A table of formation energy, minimum optical phonon frequency and mean nearest-neighbour distance for crystals of space group P3m1 that contain arsenic

We report the formation energy, minimum optical phonon frequency and mean nearest-neighbour distance of 8 crystals of space group P3m1 that contain arsenic, calculated at the PET-MAD-S 1.6+D3(BJ) level with UPET 0.3.1. The mean atomic mass is set by the formula, not by the calculations.

```
crystal   formation energy (eV/atom)  min. optical phonon at Γ (cm⁻¹)  mean atomic mass (u)  mean nearest-neighbour distance (Å)
AsTeI                          -0.26                               68                   110                                2.877
In6As5P                        -0.36                               28                    91                                2.607
AlTlAsP                        -0.20                               54                    84                                2.489
Ga2InAs3                       -0.38                               45                    80                                2.483
MgZnAsI                        -0.67                               32                    73                                2.542
Ga6As5P                        -0.44                               39                    69                                2.417
Al6As5P                        -0.60                               46                    47                                2.425
Al3As2P                        -0.63                               68                    44                                2.403
```

In the series Al6As5P 46 cm⁻¹, Ga6As5P 39 cm⁻¹, In6As5P 28 cm⁻¹, only one element changes, moving down its group, and the minimum optical phonon frequency decreases every time. Here the minimum optical phonon frequency and the formation energy appear largely unrelated. For the 3 crystals that contain aluminium, the minimum optical phonon frequency averages 56 cm⁻¹. The other crystals average 42 cm⁻¹.